### Crystals of space group P3m1: lattice parameter a, effective hole mass and effective electron mass

The table below lists the lattice parameter a, effective hole mass and effective electron mass of 11 crystals of space group P3m1, all calculated with rSCAN in VASP.

```
crystal    a (Å)  hole mass (mₑ)  electron mass (mₑ)
LaScO3      3.69            1.98               1.033
LaYO3       3.80            1.21               1.010
Sc3Al2BN6   3.24            1.81               0.721
Al3SbAs2    4.13            0.25               0.331
Al3As2P     3.96            0.30               0.322
LaBiTe2F2   4.29            0.98               0.281
GaAlN2      3.14            0.70               0.247
CaZnSeS     4.16            0.55               0.219
HgSiPN      3.60            0.30               0.122
Ga3As2P     3.96            0.15               0.085
In3As2P     4.27            0.06               0.024
```

In this set, LaScO3 stands at the top in effective electron mass, with 1.033 mₑ, and In3As2P at the bottom, with 0.024 mₑ. The effective electron mass and the effective hole mass tend to rise together: most crystals with a larger effective electron mass also have a larger effective hole mass.

The comparison of Al3SbAs2 with GaAlN2 runs against this pattern. Although Al3SbAs2 has a larger effective electron mass (0.331 mₑ versus 0.247 mₑ), its effective hole mass of 0.25 mₑ is smaller than that of GaAlN2 (0.70 mₑ). The 3 crystals that contain lanthanum have a mean effective electron mass of 0.775 mₑ, compared with 0.259 mₑ for the others.